The following table contains calculated values of the band gaps for 13 crystals of space group Pm that contain nitrogen. The calculations were performed in Quantum ESPRESSO with PBE. Unlike the other columns, the mean atomic mass derives from the chemical formula alone.

```
crystal       mean atomic mass (u)  band gap (eV)
Si2GeSn3N8                    42.6            1.3
B3As3N8                       26.4            1.0
Ta2WCN2                       97.6            0.0
Al4GaInN6                     31.4            2.0
YGa3N4                        44.3            1.2
Al3InN4                       31.5            2.0
Si2Ge3SnN8                    36.1            2.0
YAl3N4                        28.2            2.2
AlGa3In4SbN7                  57.2            0.0
Al2Ga6P7N                     43.9            0.8
Al3InAs2N2                    46.7            0.0
HfGe5N8                       46.7            1.6
ZrSi4GeN8                     27.7            2.5
```

The band gap tends to decrease as the mean atomic mass increases. Crystals whose mean atomic mass is higher mostly show a smaller band gap. One exception is Si2Ge3SnN8, compared with B3As3N8. Although the mean atomic mass of Si2Ge3SnN8 is higher (36.1 u against 26.4 u), its band gap (2.0 eV) is larger than that of B3As3N8 (1.0 eV). Averaged over the 3 crystals that contain silicon, the band gap is 1.9 eV. For the others, the average is 1.1 eV.

Calculated with PBE, band gaps usually come out smaller than in measurement.